The minimum direct gaps given here for 14 crystals that contain scandium came from GLLB-SC calculations run in GPAW. All crystal structures came from an earlier relaxation with PBEsol. Mean atomic masses were taken from the formulas, not from the calculations.

```json
[
  {"crystal": "Sc2Si2O7", "structure": "C2/m", "mean atomic mass (u)": 23, "minimum direct gap (eV)": 8.134},
  {"crystal": "YScTa2O8", "structure": "P2", "mean atomic mass (u)": 52, "minimum direct gap (eV)": 6.963},
  {"crystal": "ScAlN2", "structure": "R3m", "mean atomic mass (u)": 25, "minimum direct gap (eV)": 5.657},
  {"crystal": "Sc3Zn2Ga3CdO12", "structure": "Cm", "mean atomic mass (u)": 37, "minimum direct gap (eV)": 4.294},
  {"crystal": "ScBiO3", "structure": "P4mm", "mean atomic mass (u)": 60, "minimum direct gap (eV)": 4.227},
  {"crystal": "ScAuO2", "structure": "P6_3/mmc", "mean atomic mass (u)": 68, "minimum direct gap (eV)": 3.685},
  {"crystal": "Sc2InN3", "structure": "Immm", "mean atomic mass (u)": 41, "minimum direct gap (eV)": 3.255},
  {"crystal": "ScGa2InN4", "structure": "P-42m", "mean atomic mass (u)": 44, "minimum direct gap (eV)": 3.229},
  {"crystal": "Sc2AlN3", "structure": "Immm", "mean atomic mass (u)": 26, "minimum direct gap (eV)": 3.030},
  {"crystal": "ScInN2", "structure": "C2/m", "mean atomic mass (u)": 47, "minimum direct gap (eV)": 2.987},
  {"crystal": "Sc2AlN3", "structure": "C2/c", "mean atomic mass (u)": 26, "minimum direct gap (eV)": 2.987},
  {"crystal": "ScAlN2", "structure": "I4_1/amd", "mean atomic mass (u)": 25, "minimum direct gap (eV)": 2.705},
  {"crystal": "YScAlN3", "structure": "Imm2", "mean atomic mass (u)": 34, "minimum direct gap (eV)": 2.562},
  {"crystal": "Sc4AlN5", "structure": "I4/m", "mean atomic mass (u)": 28, "minimum direct gap (eV)": 2.436}
]
```

Knowing the minimum direct gap of a crystal here gave no clear indication of its mean atomic mass. Averaged over the 5 crystals that contain oxygen, the minimum direct gap was 5.461 eV. For the remaining crystals the mean was 3.205 eV.